Volume per atom and shear modulus of crystals that contain nickel

Here are calculated volume per atom and shear modulus for 8 crystals that contain nickel. The calculations were done with PBE in VASP 6.6.1.

```
crystal,structure,volume per atom (Å³),shear modulus (GPa)
TaNiO4,Cmmm,10.98,75.20
Ni3Ir,Cu3Au type,11.81,106.66
Al4Ni3Cu,Im-3m,12.37,69.31
ScInNi2,Heusler,15.52,52.37
Ni3Pd,Cmmm,12.15,82.07
TiNi3,Cu3Au type,11.75,93.06
Ni2AuSn,Heusler,14.92,26.60
NiPd,P4/mmm,13.24,68.91
```

- The highest shear modulus in the table belongs to Ni3Ir (106.66 GPa), the lowest to Ni2AuSn (26.60 GPa).
- Crystals with a larger volume per atom mostly have a lower shear modulus, though not in every case.
- One case against the trend: for Ni3Ir the volume per atom is 11.81 Å³ and the shear modulus is 106.66 GPa, for TaNiO4 the volume per atom is 10.98 Å³ and the shear modulus is 75.20 GPa. The larger volume per atom here comes with the higher shear modulus.

PBE tends to give slightly large volumes. The densities are therefore usually slightly too low.